Calculated mean nearest-neighbour distance and maximum zone-centre phonon frequency without LO shift for 7 crystals of space group P4_2/nmc. Method MACE-MPA-0, program MACE.

| crystal | mean nearest-neighbour distance (Å) | max. phonon at Γ, no LO shift (cm⁻¹) |
|---|---|---|
| NaAlH4 | 1.7719 | 1796 |
| Li6CdO4 | 1.9772 | 613 |
| ZrO2 | 2.0911 | 598 |
| Li6HgO4 | 1.9802 | 581 |
| ZrS2 | 2.5560 | 328 |
| Hg3P2 | 2.5445 | 320 |
| ZrSe2 | 2.6965 | 200 |

In most rows a higher maximum zone-centre phonon frequency without LO shift goes with a smaller mean nearest-neighbour distance. Counterexample: maximum zone-centre phonon frequency without LO shift of ZrO2 is higher than that of Li6HgO4 (598 cm⁻¹, 581 cm⁻¹), yet the mean nearest-neighbour distance of ZrO2 is larger (2.0911 Å, 1.9802 Å). Crystals that contain zirconium: 3, mean maximum zone-centre phonon frequency without LO shift 375 cm⁻¹. All others: mean 828 cm⁻¹.